**Computed values: lattice parameters a of crystals of space group I4/m**

Calculations with LAK in VASP gave the lattice parameters a of 9 crystals of space group I4/m. These values are collected in the table. The column of mean atomic mass is not output of the calculations. It is taken from the formula.

```
crystal,a (Å),mean atomic mass (u)
Zr4HfN5,7.292,61.34
Sc4InN5,7.236,36.47
HfTi4N5,6.868,44.00
HfV4N5,6.820,45.23
Sr2ScNbO6,5.714,40.91
Ba2AgSbO6,5.679,60.03
Sr2AgSbO6,5.510,50.09
Sr2CuTeO6,5.454,46.24
Sr2CuWO6,5.441,51.86
```

The mean atomic mass and the lattice parameter a are not clearly related here. In lattice parameter a, Zr4HfN5 leads the table with 7.292 Å. Sr2CuWO6 comes last with 5.441 Å.